### Computed outward shift of the neighbours, maximum gap near the Fermi level and maximum shift of a host atom for cadmium vacancies

For this sheet I ran PBEsol calculations in VASP on 7 cadmium vacancies. The table gives the resulting outward shift of the neighbours, maximum gap near the Fermi level and maximum shift of a host atom.

| crystal | crystal structure | defect | mean outward shift of neighbours (Å) | max. gap near the Fermi level (eV) | max. shift of a host atom (Å) |
|---|---|---|---|---|---|
| In2CdSe4 | P-42m | Cd vacancy, cell of 27 atoms | -0.6 | 0.3 | 0.77 |
| Cd2SnO4 | Pbam | Cd vacancy, cell of 27 atoms | 0.1 | 0.9 | 0.75 |
| Zn2Cd4Se3S3 | P3m1 | Cd vacancy (site 3 of 4), cell of 35 atoms | -0.3 | 0.6 | 0.35 |
| Cd4Te3Se | P-43m | Cd vacancy, cell of 31 atoms | -0.3 | 0.6 | 0.33 |
| ZnCdTe2 | P-4m2 | Cd vacancy, cell of 31 atoms | -0.3 | 0.9 | 0.30 |
| CdZnS2 | R3m | Cd vacancy (site 2 of 2), cell of 31 atoms | -0.2 | 1.4 | 0.23 |
| CdCl2 | – | Cd vacancy, sheet, cell of 35 atoms | 0.2 | 4.0 | 0.16 |

The maximum gap near the Fermi level ranges from 0.3 eV for the Cd vacancy in In2CdSe4 up to 4.0 eV for the Cd vacancy in CdCl2. Crystals with a larger maximum gap near the Fermi level mostly have a larger outward shift of the neighbours as well. One counterexample is the Cd vacancy in CdZnS2 compared with the Cd vacancy in Cd2SnO4. Its maximum gap near the Fermi level is larger (1.4 eV versus 0.9 eV), while its outward shift of the neighbours is smaller (-0.2 Å versus 0.1 Å). Averaged over the 3 crystals that contain selenium, the maximum gap near the Fermi level is 0.5 eV. The remaining crystals average 1.8 eV.